For 9 sheets that contain selenium, the mean nearest-neighbour distance and effective hole mass were calculated with r2SCAN in the unnamed code. The values are given below.

| crystal | mean nearest-neighbour distance (Å) | hole mass (mₑ) |
|---|---|---|
| SiSnSe2S2 | 2.4392 | 0.442 |
| Pb2SeSO6 | 1.7552 | 8.636 |
| ZrPtSn2Se4S4 | 2.5282 | 0.458 |
| Sn3Se5S | 2.6698 | 0.404 |
| SnSeS | 2.6317 | 0.396 |
| ZrHf2Se4S2 | 2.6034 | 0.223 |
| PbSeO3 | 1.8199 | 2.134 |
| Sc6Te4Se4S | 2.7390 | 0.319 |
| PtSnSe2S2 | 2.4777 | 0.388 |

The effective hole mass of Pb2SeSO6, 8.636 mₑ, is the largest effective hole mass in the table. At the other end stands ZrHf2Se4S2 with 0.223 mₑ. A larger mean nearest-neighbour distance tends to go with a smaller effective hole mass, though not in every case. An exception is Sn3Se5S: its mean nearest-neighbour distance is larger than that of ZrHf2Se4S2 (2.6698 Å against 2.6034 Å), yet its effective hole mass is larger (0.404 mₑ against 0.223 mₑ). A mean effective hole mass of 0.418 mₑ is found for the 5 crystals that contain tin, against 2.828 mₑ for the rest.